For 12 crystals that contain boron, the formation energy, maximum zone-centre phonon frequency without LO shift and volume per atom were calculated with PBE using GPAW 26.7.0, and the results are given below. The mean atomic mass was not calculated with the method above. It follows from the chemical formula.

| crystal | structure | formation energy (eV/atom) | max. phonon at Γ, no LO shift (cm⁻¹) | mean atomic mass (u) | volume per atom (Å³) |
|---|---|---|---|---|---|
| LiBTe2 | R3m | 0.03 | 584 | 68 | 23.78 |
| GaBSbAs | Pmm2 | 0.17 | 543 | 69 | 21.09 |
| BaBIF4 | F-43m | −2.84 | 989 | 50 | 19.86 |
| GaBAs2 | R3m | 0.05 | 626 | 58 | 18.80 |
| LiBSe2 | R3m | −0.30 | 765 | 44 | 18.55 |
| LiBS2 | R3m | −0.53 | 928 | 20 | 15.40 |
| AlB2AsP2 | P3m1 | −0.15 | 740 | 31 | 15.38 |
| BP | zinc blende | −0.43 | 801 | 21 | 11.78 |
| ZrB2 | P6/mmm | −1.03 | 767 | 38 | 10.24 |
| NbAlB4 | Pmmm | −0.35 | 948 | 27 | 8.86 |
| AlB2 | P6/mmm | −0.04 | 974 | 16 | 8.58 |
| CoNiB2 | P4/mmm | 0.02 | 437 | 35 | 7.87 |

BaBIF4 has the highest maximum zone-centre phonon frequency without LO shift in the table, 989 cm⁻¹, and CoNiB2 has the lowest, 437 cm⁻¹. As a tendency, the formation energy decreases as the maximum zone-centre phonon frequency without LO shift increases, so crystals with a higher maximum zone-centre phonon frequency without LO shift mostly show a lower formation energy. AlB2 and ZrB2 break the pattern. The maximum zone-centre phonon frequency without LO shift is 974 cm⁻¹ for AlB2 and 767 cm⁻¹ for ZrB2, yet the formation energy of AlB2, −0.04 eV/atom, is higher than the −1.03 eV/atom of ZrB2. Although BaBIF4 and AlB2 are close in maximum zone-centre phonon frequency without LO shift (989 cm⁻¹ against 974 cm⁻¹), their formation energies are clearly apart: −2.84 eV/atom for BaBIF4 and −0.04 eV/atom for AlB2.

With PBE, volumes usually come out slightly larger than measured, so the densities are slightly too low.